Computed work function and density of states near the Fermi level for a set of films with (110) faces that contain carbon

Listed below are the work function and density of states near the Fermi level of 8 films with (110) faces that contain carbon, each of them calculated at the PBE level with SIESTA. The calculations start from crystal structures that had already been relaxed with PBEsol.

<table>
<tr><th>crystal</th><th>crystal structure</th><th>film</th><th>work function (eV)</th><th>DOS within 0.2 eV of the Fermi level (states/eV per atom)</th></tr>
<tr><td>ZrHfCN(110)</td><td>P4/mmm</td><td>4.6 Å</td><td>2.3</td><td>0.324</td></tr>
<tr><td>Hf2CN(110)</td><td>P4/mmm</td><td>9.1 Å</td><td>2.5</td><td>0.181</td></tr>
<tr><td>Ta2Nb3CN4(110)</td><td>I4/mmm</td><td>6.6 Å</td><td>2.8</td><td>0.589</td></tr>
<tr><td>TiNbCN(110)</td><td>P4/mmm</td><td>8.7 Å</td><td>3.1</td><td>0.393</td></tr>
<tr><td>Ta2V3CN4(110)</td><td>I4/mmm</td><td>8.4 Å</td><td>3.2</td><td>0.592</td></tr>
<tr><td>HfTaC2(110)</td><td>P4/mmm</td><td>9.0 Å</td><td>3.2</td><td>0.216</td></tr>
<tr><td>TiC(110)</td><td>rock salt</td><td>9.1 Å</td><td>3.5</td><td>0.390</td></tr>
<tr><td>TaC(110)</td><td>zinc blende</td><td>8.5 Å</td><td>3.9</td><td>0.332</td></tr>
</table>

Of all the crystals listed, TaC(110) shows the largest work function (3.9 eV), while the smallest work function belongs to ZrHfCN(110) (2.3 eV). The density of states near the Fermi level offers little guidance as to the work function here, since the two show no clear connection across the table.